This page collects calculated mean nearest-neighbour distance and minimum direct gap for 9 crystals of space group Cmmm. The calculations used PBE as implemented in VASP.

| crystal | mean nearest-neighbour distance (Å) | minimum direct gap (eV) |
|---|---|---|
| LaTaO4 | 2.07 | 2.7 |
| K4NaAgCl6 | 2.90 | 3.5 |
| RbNa3F4 | 2.43 | 5.4 |
| SrCaTi2O6 | 2.08 | 2.1 |
| NbAl3O7 | 1.89 | 1.4 |
| Hf2Sn3O10 | 2.09 | 2.2 |
| BaSrZr2O6 | 2.24 | 3.4 |
| SrCaHf2O6 | 2.18 | 3.8 |
| MoTe2O9 | 1.91 | 1.3 |

There is a general tendency for the minimum direct gap to be larger in crystals where the mean nearest-neighbour distance is larger. An exception appears with K4NaAgCl6, whose mean nearest-neighbour distance of 2.90 Å exceeds that of RbNa3F4 (2.43 Å). Its minimum direct gap, 3.5 eV, is nevertheless smaller than that of RbNa3F4, 5.4 eV. Of all entries, K4NaAgCl6 reaches the largest mean nearest-neighbour distance with 2.90 Å, while NbAl3O7 stays at 1.89 Å, the smallest value listed.